Calculations with WC in SIESTA 5.4.2 gave the band gap and mean nearest-neighbour distance shown here. The table contains 13 crystals of space group P1.

```
crystal       band gap (eV)  mean nearest-neighbour distance (Å)
Ba4Se3S5                0.7                               2.5821
ZnCd2HgS4               1.0                               2.4151
MgHgSi2S5O              0.7                               2.1759
Li3AlGa2SO5             2.9                               1.9904
Zr3HfO8                 3.8                               2.0667
Zr3HfSe8                0.5                               2.6333
Li3AlGa2S3O3            2.3                               2.0329
TaNbGeSe                0.0                               2.6152
Zn4Si2GeSnN8            1.9                               1.8632
ZrHf3Se8                0.6                               2.6235
ScInSiGeO7              3.2                               1.7706
KNaGa2O4                2.9                               2.1342
Ba4SeS7                 1.0                               2.5089
```

A larger mean nearest-neighbour distance tends to go with a smaller band gap. The rule does not hold for every pair. Zr3HfO8 and Zn4Si2GeSnN8 form an exception. The mean nearest-neighbour distance of Zr3HfO8 is 2.0667 Å, against 1.8632 Å for Zn4Si2GeSnN8. The band gap of Zr3HfO8 is 3.8 eV, which is larger than the 1.9 eV of Zn4Si2GeSnN8. The largest value of the mean nearest-neighbour distance is 2.6333 Å, for Zr3HfSe8. The smallest is 1.7706 Å, for ScInSiGeO7.

WC usually gives band gaps below the measured values. Whether all of these crystals can be produced is not settled by these calculations. Some are known only as computed structures.